The table covers 20 crystals that contain arsenic. Each row gives the Young's modulus and bulk modulus as calculated with PET-MAD-S 1.6+D3(BJ) in UPET.

```
crystal,structure,Young's modulus (GPa),bulk modulus (GPa)
Al2BAsP2,I-4m2,150,96.96
Al4AsP3,I2_12_12_1,115,78.63
Al4AsP3,P-43m,115,78.85
Al7InAs2P6,C2,108,76.21
AlGa6InAs4P4,P1,106,71.58
Al6SbAsP4,Cm,106,72.53
AlGa2As3,Cmc2_1,101,69.53
Al5In3As2P6,C2,96,72.06
Ga4InAs5,I-4,94,62.92
AlGaIn2As2P2,Fmm2,90,68.29
CaMgZn4As4,P2/m,84,65.72
Ga2In2SbAs2P,C2,83,59.40
Al3Sb2As,P3m1,78,56.59
Ba6BiAsN2,Fm-3m,70,44.18
In4SbAs2P,Cm,64,55.78
AsPTe3,P2/m,50,36.06
LiAsBr4,R-3m,38,36.91
NbAlAs2Br2,Pm,34,27.11
Al2AsPSe4S4,P2,26,18.58
SnAs2H22C16Br6F2,P-1,11,9.47
```

The Young's modulus ranges from 11 GPa for SnAs2H22C16Br6F2 up to 150 GPa for Al2BAsP2. There is a tendency for the bulk modulus to be higher where the Young's modulus is higher. An exception to this is AlGa6InAs4P4 compared with Al5In3As2P6. Its Young's modulus is higher (106 GPa against 96 GPa), and still its bulk modulus (71.58 GPa) is lower than that of Al5In3As2P6 (72.06 GPa). Averaged over the 3 entries that contain bromine, the Young's modulus is 28 GPa. The remaining crystals average 90 GPa.

Whether every one of these crystals can actually be made is not something these calculations tell you. Some are known only on paper.